Table of density of states near the Fermi level and defect formation energy for point defects in crystals that contain oxygen

The values in this table are calculated density of states near the Fermi level and defect formation energy for 8 point defects in crystals that contain oxygen, obtained with PBE as implemented in CP2K.

```
crystal    crystal structure                                      defect  DOS within 0.4 eV of the Fermi level (states/eV per atom)  defect formation energy (eV)
Sr2CuO3                 Immm  O vacancy (next to 2 Cu), cell of 29 atoms                                                       0.14                           2.5
BaSrNb2O6             P4/mmm         Ba-on-Nb antisite, cell of 30 atoms                                                       0.19                           3.2
ReWO6                 P4/mmm   O vacancy (next to 2 W), cell of 31 atoms                                                       0.26                           3.9
Ba2TiTaO6             P4/mmm           Ta interstitial, cell of 31 atoms                                                       0.29                           9.2
Ir3WO8                  Cmmm   O vacancy (site 3 of 3), cell of 23 atoms                                                       0.46                           4.1
CuO                 P4_2/mmc            O interstitial, cell of 33 atoms                                                       0.51                           1.9
KIr4O8                  I4/m   O vacancy (site 2 of 2), cell of 25 atoms                                                       0.53                           2.8
RuO2                P4_2/mnm            O interstitial, cell of 25 atoms                                                       0.65                           4.6
```

Here the defect formation energy shows no consistent relation to the density of states near the Fermi level. At 9.2 eV, the defect formation energy of the Ta interstitial in Ba2TiTaO6 is the highest in the table. The lowest is that of the O interstitial in CuO, at 1.9 eV.